# Calculated mean nearest-neighbour distance and band gap of crystals of three elements

Calculations with AM05 in SIESTA gave the mean nearest-neighbour distance and band gap of 13 crystals of three elements, which the table reports. The mean atomic mass is not a calculated result. It follows directly from the formula.

\begin{tabular}{lrrrr}
\hline
crystal & structure & mean nearest-neighbour distance (Å) & mean atomic mass (u) & band gap (eV) \\
\hline
CaSO4 & I4\_1/a & 1.6603 & 22.69 & 5.88 \\
CaSeO4 & I4\_1/a & 1.8215 & 30.51 & 2.79 \\
Ti3NiS6 & R-3 & 2.3612 & 39.47 & 0.00 \\
Cu4SO & P-43m & 1.8800 & 50.37 & 1.23 \\
AlAsN2 & P3m1 & 1.9417 & 32.48 & 0.00 \\
MgCdS2 & R3m & 2.4917 & 50.21 & 2.02 \\
CsK2Bi & Heusler & 3.8040 & 105.02 & 0.39 \\
Ni4Si3Ge & R3 & 2.3583 & 48.96 & 0.00 \\
ZrSF2 & P4/mmm & 2.1753 & 40.32 & 1.12 \\
K4TiO4 & P-1 & 2.1915 & 29.81 & 3.43 \\
Mg2AsBr & P-6m2 & 2.7257 & 50.86 & 0.50 \\
TaBiS4 & Cmmm & 2.4735 & 86.36 & 0.00 \\
Ti2ZnSi & Pmmm & 2.6989 & 47.30 & 0.00 \\
\hline
\end{tabular}

Which crystal has the largest mean nearest-neighbour distance? It is CsK2Bi, at 3.8040 Å. The smallest belongs to CaSO4, at 1.6603 Å. The mean atomic mass and the mean nearest-neighbour distance tend to rise together in this table. A crystal with a higher mean atomic mass will most often have a larger mean nearest-neighbour distance. A few may break the pattern. Not every pair follows the trend. For Cu4SO the mean atomic mass is 50.37 u and the mean nearest-neighbour distance is 1.8800 Å. For Ti3NiS6 they are 39.47 u and 2.3612 Å. So Cu4SO has the higher mean atomic mass, but its mean nearest-neighbour distance is smaller.